# Mean nearest-neighbour distances of crystals that contain nitrogen

Using UPET 0.3.1 with PET-OMat-S, we obtained the mean nearest-neighbour distances of 9 crystals that contain nitrogen, listed in the table below. No calculation was needed for the mean atomic mass, which follows from the formula.

```
crystal	structure	mean atomic mass (u)	mean nearest-neighbour distance (Å)
SmGd2AlN	P4/mmm	101.2	2.63
YAl2InN4	Pmmm	39.2	2.24
Hf2Ti2N3	R3m	70.7	2.17
NbWCN	Pm	75.7	2.06
YBe2N2Cl	P-6m2	28.4	2.01
YGa3N4	Pm	44.3	1.99
ZnGeN2	Pmn2_1	41.5	1.88
MgBe2N2	P-3m1	14.1	1.86
Sc2InBN4	P2/m	33.9	1.77
```

In most pairs of crystals, the one with the higher mean atomic mass also has the larger mean nearest-neighbour distance. NbWCN and YAl2InN4 go against this tendency. NbWCN has the higher mean atomic mass (75.7 u against 39.2 u), yet its mean nearest-neighbour distance, 2.06 Å, is smaller than that of YAl2InN4, 2.24 Å. No crystal in the table exceeds the mean nearest-neighbour distance of SmGd2AlN, and none falls below that of Sc2InBN4.